Calculated maximum shift of a host atom and defect formation energy of point defects in crystals that contain selenium

Calculations with rev-vdW-DF2, carried out in VASP, give the maximum shift of a host atom and defect formation energy of the 16 point defects in crystals that contain selenium listed below.

```
crystal	crystal structure	defect	max. shift of a host atom (Å)	defect formation energy (eV)
PtTeSe	P3m1	Pt-on-Te antisite, cell of 27 atoms	0.37	0.9
Hf2Se3S	P3m1	Hf vacancy (next to 3 S and 3 Se), cell of 23 atoms	1.10	6.4
MoTeSe	P-6m2	Mo vacancy (next to 6 Se), cell of 23 atoms	0.04	4.9
W2Se3S	P-3m1	W vacancy (next to 6 Se), cell of 35 atoms	0.05	4.8
NbWMo2Se8	P-6m2	W-on-Se antisite (site 4 of 4), cell of 36 atoms	0.21	5.3
NbMoSe3S	P3m1	Mo-on-Nb antisite, cell of 24 atoms	0.06	0.5
Al2SeS	P-6m2	Se-on-S antisite, cell of 32 atoms	0.04	0.5
NbMoSe4	P-6m2	Mo-on-Se antisite (next to 3 Mo), cell of 24 atoms	0.27	4.5
HfMoTeSe3	P3m1	O interstitial, cell of 25 atoms	0.48	-3.6
W2Mo2Se7S	P3m1	Mo vacancy (next to 6 Se), cell of 35 atoms	0.03	5.2
GeSb2Te3Se	R3m	Ge interstitial, cell of 29 atoms	0.37	1.6
TiMoSe2S2	P3m1	Se vacancy (next to 3 Mo), cell of 23 atoms	0.05	3.1
ZrTaSnSe6	P3m1	Sn-on-Zr antisite, cell of 36 atoms	0.06	3.7
WSe2	P6_3/mmc	Se interstitial, +0.5% biaxial strain in the (0001) plane, cell of 25 atoms	0.33	4.8
WMo3Se7S	P3m1	S-on-Se antisite (site 2 of 7), cell of 36 atoms	0.04	-0.5
MoSeS	P-3m1	S interstitial, cell of 37 atoms	1.54	1.2
```

At one end of the range lies the Hf vacancy in Hf2Se3S, with a defect formation energy of 6.4 eV. At the other lies the O interstitial in HfMoTeSe3, with −3.6 eV. As far as this table shows, the defect formation energy cannot be told from the maximum shift of a host atom. The defects are neutral, and their energies are for atoms exchanged with the pure elements.